Calculated band gap, mean nearest-neighbour distance and lattice parameter c of crystals of space group P4/mmm that contain chlorine

For 6 crystals of space group P4/mmm that contain chlorine, the band gap, mean nearest-neighbour distance and lattice parameter c were calculated with AM05 in VASP 6.6.1, and the results are collected in the following table. The mean atomic mass is included for comparison. It is obtained from the formula rather than from the calculations.

\begin{tabular}{lrrrr}
\hline
crystal & band gap (eV) & mean nearest-neighbour distance (Å) & c (Å) & mean atomic mass (u) \\
\hline
NaHgCl2 & 0.0 & 2.803 & 5.61 & 73.6 \\
NaCuCl2 & 0.3 & 2.639 & 5.28 & 39.4 \\
Na2ClF & 5.2 & 2.634 & 5.27 & 25.1 \\
Ag2ClF & 0.2 & 2.509 & 5.02 & 67.5 \\
Li2ClF & 6.6 & 2.318 & 4.64 & 17.1 \\
Cu2ClF & 0.0 & 2.224 & 4.45 & 45.4 \\
\hline
\end{tabular}

The largest lattice parameter c in the table is found for NaHgCl2 (5.61 Å), and the smallest lattice parameter c for Cu2ClF (4.45 Å). Without a single exception, the sequence of the crystals by the mean nearest-neighbour distance is the same as their sequence by the lattice parameter c. Of the crystals listed, 3 contain sodium. Their mean lattice parameter c is 5.39 Å, against 4.70 Å for the others. The band gaps obtained with AM05 usually fall below the measured values.